## Table: minimum direct gaps for crystals of three elements

We ran revPBE calculations in ABINIT on 8 crystals of three elements and collected their minimum direct gaps in the table below. We did not relax the structures again here. They come from an earlier relaxation with PBEsol. The mean atomic mass is not a calculated result. It follows directly from the formula.

```
crystal         structure  minimum direct gap (eV)  mean atomic mass (u)
LiAlS2               P3m1                    1.590                 24.51
Mg3CdO4             Pm-3m                    3.196                 31.17
KNbO3                Amm2                    2.857                 36.00
SrSnO3   cubic perovskite                    2.296                 50.87
Ba2SiO4              Pnma                    5.007                 52.39
Hf3SnO8             P-43m                    4.111                 65.18
PbZrO3               P4mm                    2.762                 69.28
Ba3SeO2            I4/mmm                    1.828                 87.16
```

Of all the entries, Ba2SiO4 has the largest minimum direct gap, at 5.007 eV, and LiAlS2 has the smallest, at 1.590 eV. We see no clear connection between the mean atomic mass and the minimum direct gap in these crystals.